Crystals of space group I4mm: calculated elastic constant C12, elastic constant C33 and mean nearest-neighbour distance

Calculations with MACE 0.3.16 at the MACE-MPA-0 level supply the elastic constant C12, elastic constant C33 and mean nearest-neighbour distance of the 16 crystals of space group I4mm assembled in the table.

| crystal | C12 (GPa) | C33 (GPa) | mean nearest-neighbour distance (Å) |
|---|---|---|---|
| Ba4BiPO | 26.4 | 63.99 | 2.890 |
| YZnPt | 66.7 | 151.91 | 2.871 |
| InCu2AgAu2 | 77.3 | 108.97 | 2.699 |
| NiCuSn | 104.7 | 244.76 | 2.611 |
| Ti2Cu3RuW2 | 116.3 | 251.90 | 2.598 |
| Ti2CoCu3W2 | 114.2 | 267.94 | 2.564 |
| NiCuRu | 131.7 | 254.94 | 2.538 |
| CoCuRu | 112.3 | 248.54 | 2.522 |
| BaFe2SbP | 49.2 | 131.36 | 2.490 |
| FeCoNi | 70.5 | 251.66 | 2.490 |
| Al2CoNiRu | 172.3 | 247.92 | 2.466 |
| CoPt3Si4 | 130.8 | 415.17 | 2.397 |
| Zr2NbCN2 | 216.5 | 515.13 | 2.230 |
| Ba3TaRhO7 | 74.0 | 143.78 | 2.199 |
| Sr3HfSnO7 | 55.1 | 248.03 | 2.191 |
| Zr2VCN2 | 148.2 | 471.66 | 2.157 |

The data suggest that the elastic constant C12 is generally higher in crystals whose elastic constant C33 is higher. A counterexample is provided by Ti2CoCu3W2, whose elastic constant C33 is higher than that of Al2CoNiRu (267.94 GPa against 247.92 GPa) while its elastic constant C12 is lower (114.2 GPa against 172.3 GPa).

With almost matching elastic constants C33 of 251.66 GPa and 247.92 GPa, FeCoNi and Al2CoNiRu nonetheless differ distinctly in elastic constant C12 (70.5 GPa versus 172.3 GPa). The highest elastic constant C12 in the set belongs to Zr2NbCN2 (216.5 GPa), and the lowest to Ba4BiPO (26.4 GPa).